Here we compare 10 point defects in crystals that contain selenium by their maximum gap near the Fermi level and maximum atomic spin moment. The values are not measured but calculated, with r2SCAN+D3(BJ) in VASP 6.6.1. The crystal structures had been relaxed beforehand with another method, PBEsol.

```
crystal,crystal structure,defect,max. gap near the Fermi level (eV),max. spin moment of an atom (μB)
Sr3CaSe4,Pm-3m,"Ag-doped, cell of 32 atoms",2.3,0.17
CdSeO3,Pnma,8.33% N,2.2,0.53
Na6ZnSe4,P6_3mc,"P-doped, cell of 44 atoms",1.8,0.31
SrMgSe2,R-3m,"25% Br, −1.5% biaxial strain in the (0001) plane",1.7,0.13
ZnSe,I-4m2,"H interstitial, +1.2% biaxial strain in the (001) plane, cell of 33 atoms",1.4,0.25
BeSe,zinc blende,"Be-on-Se antisite, cell of 54 atoms",0.9,0.37
K2Se,I4/mmm,"P-doped, +1.5% biaxial strain in the (001) plane, cell of 24 atoms",0.9,0.33
Ga2HgSe4,I-4,"Ga vacancy (site 2 of 2), cell of 34 atoms",0.7,0.14
Cd2SeS,R3m,14.3% Sb,0.6,0.22
Se3S,P3_121,"I-doped, cell of 36 atoms",0.5,0.36
```

In this table, maximum gap near the Fermi level and maximum atomic spin moment show no clear relation to each other. No crystal in the table exceeds CdSeO3 with 8.33% N in maximum atomic spin moment, which reaches 0.53 μB there, and none falls below SrMgSe2 with 25% Br, at 0.13 μB.